Calculations with PBE+D3(BJ), carried out in VASP, provided the volume per atom and elastic constant C44 of the 8 crystals that contain cadmium given in the table.

| crystal | volume per atom (Å³) | C44 (GPa) |
|---|---|---|
| CdHgI4 (P-4m2) | 40.258 | 6.90 |
| CdPbTe2 (R3m) | 37.577 | 2.09 |
| Cd2PI (R3m) | 31.124 | 1.12 |
| CdBr2 (R-3m) | 29.048 | 5.56 |
| CdSe (zinc blende) | 28.691 | 20.54 |
| CdS (zinc blende) | 25.191 | 24.26 |
| CdSnO2 (I4mm) | 18.380 | 17.65 |
| CdSiN2 (R3m) | 12.202 | 48.14 |

The largest volume per atom in the table is found for CdHgI4, at 40.258 Å³, and the smallest for CdSiN2, at 12.202 Å³. Where the volume per atom is larger, the elastic constant C44 is mostly lower. One deviation from the trend is found when CdHgI4 is compared with Cd2PI: with a larger volume per atom (40.258 Å³ against 31.124 Å³), CdHgI4 nevertheless has an elastic constant C44 that is higher (6.90 GPa against 1.12 GPa).